Comparing crystals that contain phosphorus by density, effective electron mass and volume per atom

Here we collect 14 crystals that contain phosphorus and their density, effective electron mass and volume per atom. Every value was calculated with HSE06, using VASP.

```
crystal,structure,density (g/cm³),electron mass (mₑ),volume per atom (Å³)
MgSnBiP,I2_12_12_1,5.26,0.06,30.212
CsZnP,P-6m2,4.43,0.21,28.649
ZnSnAsP,P-4,5.00,0.07,24.060
Cd2SiSnP4,I-4,4.42,0.14,23.276
ZnSnP2,I-42d,4.49,0.11,22.747
Al5InP6,P3m1,2.83,0.40,21.276
Zn2SiSnP4,I-4,4.00,0.45,20.823
Zn4Si3SnP8,C2,3.71,0.37,19.928
ZnSiP2,I-42d,3.39,0.33,19.049
Be2GeSnP4,I-4,3.74,0.35,18.499
MgBe3Ge4P8,C2,3.31,0.61,18.473
NbRuP,half-Heusler,7.73,0.28,16.109
MgVPO6,Cm,3.08,2.35,12.127
Mg2PN3,Cmc2_1,3.15,0.40,10.701
```

MgVPO6 comes out with the largest effective electron mass, at 2.35 mₑ, while MgSnBiP has the smallest effective electron mass, at 0.06 mₑ. There is a rough trend that the density is lower where the effective electron mass is larger. Zn2SiSnP4 and ZnSiP2 go the other way. Although the effective electron mass of Zn2SiSnP4 (0.45 mₑ) is larger than that of ZnSiP2 (0.33 mₑ), the density of Zn2SiSnP4 (4.00 g/cm³) is higher than that of ZnSiP2 (3.39 g/cm³). We see this again for NbRuP compared with ZnSnP2: the effective electron mass is 0.28 mₑ for NbRuP and 0.11 mₑ for ZnSnP2, so NbRuP has the larger effective electron mass, but the density of NbRuP is higher at 7.73 g/cm³ versus 4.49 g/cm³. If we split the table, the 4 crystals that contain magnesium average 0.85 mₑ in effective electron mass, and the remaining ones 0.27 mₑ.